### Calculated maximum atomic spin moments for crystals of three elements

For 15 crystals of three elements I computed the maximum atomic spin moments using SCAN as implemented in VASP. The values are collected below. The crystal structures were relaxed beforehand with PBEsol, not with the method used here. I did not calculate the mean atomic mass. It comes from the chemical formula alone.

```
crystal   structure  mean atomic mass (u)  max. spin moment of an atom (μB)
ZnCoO2         R-3m                    39                               2.7
EuRh2Si2     I4/mmm                    83                               6.5
Cr2AgTe4     spinel                   103                               3.2
ZnCo2Ge     Heusler                    64                               0.6
Fe2AsI          R3m                    78                               2.8
Ta2Mn2O7      Fd-3m                    53                               4.6
Fe8Co3Ni      Pm-3m                    57                               2.9
MgFe2O4    I4_1/amd                    29                               4.1
MnNiSb        I-4m2                    78                               4.0
CsVBr3     P6_3/mmc                    85                               2.6
ZnCoO2         P3m1                    39                               2.6
MnPdSb        I-4m2                    94                               4.2
MnSnO3          R-3                    44                               4.5
VPtTe4        P-3m1                   126                               2.1
CaTi2Sn2     P4/nmm                    75                               1.6
```

In this set the mean atomic mass does not follow the maximum atomic spin moment in any clear way.